### Calculated mean nearest-neighbour distance and density of crystals of three elements

We calculated the mean nearest-neighbour distance and density for 17 crystals of three elements and collected the results in the table below. The method was MACE-MPA-0, and the program was MACE 0.3.16. We did not calculate the mean atomic mass. It came straight from the formula of each crystal.

| crystal | structure | mean atomic mass (u) | mean nearest-neighbour distance (Å) | density (g/cm³) |
|---|---|---|---|---|
| RuWO5 | P4/mmm | 52.1 | 1.87 | 4.9 |
| FeNiB2 | P2/c | 34.0 | 1.94 | 7.2 |
| NaNiO2 | C2/m | 28.4 | 2.04 | 4.6 |
| GaInN2 | P-6m2 | 53.1 | 2.11 | 6.5 |
| BaZnO2 | P3_121 | 58.7 | 2.14 | 5.5 |
| HfSiO | P4/nmm | 74.2 | 2.20 | 9.5 |
| PbZrO3 | Imma | 69.3 | 2.23 | 7.9 |
| NaSbN2 | R-3m | 43.2 | 2.27 | 5.6 |
| Si10GeSn | Cm | 39.3 | 2.38 | 3.0 |
| Mg2SO | P4/mmm | 24.2 | 2.39 | 2.9 |
| Li3SbS4 | I-42m | 33.9 | 2.40 | 2.5 |
| Mn2AsCl | P3m1 | 55.1 | 2.47 | 3.7 |
| Al4CoIr | Cmmm | 59.8 | 2.48 | 6.2 |
| Ge2Pb5C3 | P3m1 | 121.7 | 2.49 | 8.6 |
| Mg8Se3S5 | P3m1 | 37.0 | 2.50 | 2.5 |
| Al10Cu4Ru | R-3m | 41.7 | 2.51 | 4.2 |
| TaAl3Cu2 | P4mm | 64.8 | 2.62 | 7.4 |

Looking down the mean nearest-neighbour distance column, we found the largest value for TaAl3Cu2 (2.62 Å) and the smallest for RuWO5 (1.87 Å). We looked for a trend between the density and the mean nearest-neighbour distance and did not find one in this table.